# Calculated density and maximum atomic spin moment: crystals that contain yttrium

The table lists density and maximum atomic spin moment for 13 crystals that contain yttrium, calculated with PBEsol in VASP 6.6.1.

| crystal | density (g/cm³) | max. spin moment of an atom (μB) |
|---|---|---|
| Y3CrO6 (P-62m) | 4.146 | 2.628 |
| Y2Cr2S3O3 (P-4m2) | 4.492 | 2.619 |
| YTiAl2O6 (R3) | 4.662 | 0.754 |
| YInNi2O6 (R3) | 6.696 | 0.360 |
| TbYZn4 (P6/mmm) | 7.298 | 5.795 |
| YFe5 (P6/mmm) | 7.593 | 1.947 |
| GdY3Ni4Sb4 (P-43m) | 7.677 | 6.810 |
| YCo2 (cubic Laves) | 7.863 | 0.985 |
| YCo3 (R-3m) | 8.006 | 1.394 |
| YCoNi4 (Cmmm) | 8.111 | 1.373 |
| DyYN2 (P4/mmm) | 8.193 | 4.863 |
| LuYFe4 (F-43m) | 9.170 | 1.658 |
| YGaRu3Bi (P-6m2) | 10.042 | 0.231 |

Maximum atomic spin moment ranges from 0.231 μB for YGaRu3Bi to 6.810 μB for GdY3Ni4Sb4. In this table, density does not follow maximum atomic spin moment in any clear way.